# Calculated effective electron mass and band gap of single layers

Listed here are the effective electron mass and band gap of 9 single layers, as obtained from LDA (VWN) calculations run in FLEUR MaX-R8.1. We took the crystal structures from an earlier relaxation with PBE+D3(BJ).

| crystal | electron mass (mₑ) | band gap (eV) |
|---|---|---|
| MgI2 | 0.4 | 3.492 |
| WS2 | 0.3 | 1.905 |
| ZrNCl | 0.6 | 1.872 |
| MoS2 | 0.5 | 1.784 |
| SnS2 | 0.4 | 1.393 |
| Bi2TeSe2 | 0.1 | 1.067 |
| In2TeSe | 0.2 | 1.010 |
| Sb2Te3 | 0.1 | 0.700 |
| Sb2S3 | 0.1 | 0.652 |

If one sorts the crystals by effective electron mass, the band gap mostly increases along with it: a larger effective electron mass tends to come with a larger band gap. One exception is ZrNCl. Its effective electron mass is larger than that of MgI2 (0.6 mₑ against 0.4 mₑ), and still its band gap, at 1.872 eV, is smaller than that of MgI2, at 3.492 eV. If we separate the 3 crystals that contain tellurium from the rest, their mean band gap is 0.926 eV, against 1.850 eV for the rest.